The table lists mean nearest-neighbour distance and density for 19 crystals of space group P6_3/mmc, calculated with MACE-MPA-0 in MACE 0.3.16. Unlike the other values, the mean atomic mass is not computed. It is derived from the formula.

| crystal | mean nearest-neighbour distance (Å) | density (g/cm³) | mean atomic mass (u) |
|---|---|---|---|
| Pd | 2.80 | 11.4 | 106.42 |
| In | 3.37 | 7.0 | 114.82 |
| Cu3Ge | 2.60 | 8.5 | 65.82 |
| Mg3Au | 2.75 | 5.5 | 67.47 |
| ScAgO2 | 2.12 | 5.4 | 46.21 |
| TiAl3C3 | 2.04 | 3.5 | 23.55 |
| Co3Si | 2.46 | 8.0 | 51.22 |
| MnIr3 | 2.68 | 18.8 | 157.90 |
| MoB2 | 1.94 | 7.0 | 39.19 |
| Zr3Hf | 3.17 | 8.1 | 113.04 |
| Ti3SiC2 | 2.21 | 4.5 | 32.62 |
| TiFe2 | 2.50 | 6.8 | 53.19 |
| GaPb3 | 3.40 | 9.9 | 172.83 |
| Zr2CrN | 2.43 | 6.4 | 62.11 |
| Li9Ge4 | 2.61 | 2.8 | 27.15 |
| MnSi | 2.30 | 4.1 | 41.51 |
| LiCdSn | 2.98 | 5.8 | 79.35 |
| Na3As | 2.97 | 2.4 | 35.97 |
| Li2Pt | 2.51 | 8.4 | 69.65 |

Mean nearest-neighbour distance and mean atomic mass tend to rise together: where mean nearest-neighbour distance is larger, mean atomic mass is mostly higher. Against the tendency: mean nearest-neighbour distance 2.97 Å for Na3As and 2.43 Å for Zr2CrN, mean atomic mass 35.97 u and 62.11 u. The mean atomic mass of Na3As is thus lower despite its larger mean nearest-neighbour distance. GaPb3 has the largest mean nearest-neighbour distance in the table (3.40 Å), MoB2 the smallest (1.94 Å).